### A table of formation energy, maximum atomic spin moment and volume per atom for crystals of space group R-3m that contain oxygen

Calculated values of formation energy, maximum atomic spin moment and volume per atom for 9 crystals of space group R-3m that contain oxygen are collected in the table. All calculations used PBE+U and were run in VASP 6.6.1.

```
crystal,formation energy (eV/atom),max. spin moment of an atom (μB),volume per atom (Å³)
FeCo3Ag4O8,-0.944,4.27,11.0
KVTl6O6,-1.080,0.00,23.6
Co5CuO8,-1.292,2.60,9.8
Cr3CdAg4O8,-1.319,2.99,12.2
MgMn3CoO8,-1.963,3.20,11.4
SrMn4O8,-2.137,4.47,14.4
V3Mn3O8,-2.317,4.57,11.8
Ca2Mg2MnO5,-2.890,4.59,11.7
Li2Ti3MnO8,-3.055,4.55,11.2
```

KVTl6O6 has the largest volume per atom in the table, at 23.6 Å³, and Co5CuO8 the smallest, at 9.8 Å³. No consistent trend links the maximum atomic spin moment to the volume per atom here.